# Table of basal-plane product of resistivity and mean free path and c-axis Drude plasma energy for crystals of space group P4/nmm

Below are basal-plane product of resistivity and mean free path and c-axis Drude plasma energy of 12 crystals of space group P4/nmm. We calculated them with the unnamed plane-wave code at the PBEsol level.

| crystal | basal-plane product of resistivity and mean free path (×10⁻¹⁶ Ω m²) | c-axis Drude plasma energy (eV) |
|---|---|---|
| NbWC | 8.7 | 6.45 |
| NaZnSb | 61.2 | 0.52 |
| InCu2 | 6.5 | 8.76 |
| ZrIn | 8.1 | 3.93 |
| MgAu | 9.0 | 7.08 |
| NaMgGe | 14.0 | 1.90 |
| TaRe | 9.2 | 4.36 |
| TaNb | 4.5 | 8.60 |
| TiTaSi | 12.3 | 2.80 |
| TaVSi | 11.1 | 2.50 |
| InCu | 6.9 | 9.81 |
| MoSiAs | 12.3 | 4.15 |

NaZnSb has the largest basal-plane product of resistivity and mean free path here (61.2 ×10⁻¹⁶ Ω m²). TaNb has the smallest (4.5 ×10⁻¹⁶ Ω m²). On the whole, the basal-plane product of resistivity and mean free path is smaller in crystals whose c-axis Drude plasma energy is higher. MgAu and ZrIn go against this tendency. MgAu has the higher c-axis Drude plasma energy (7.08 eV against 3.93 eV), but its basal-plane product of resistivity and mean free path is larger (9.0 ×10⁻¹⁶ Ω m² against 8.1 ×10⁻¹⁶ Ω m²).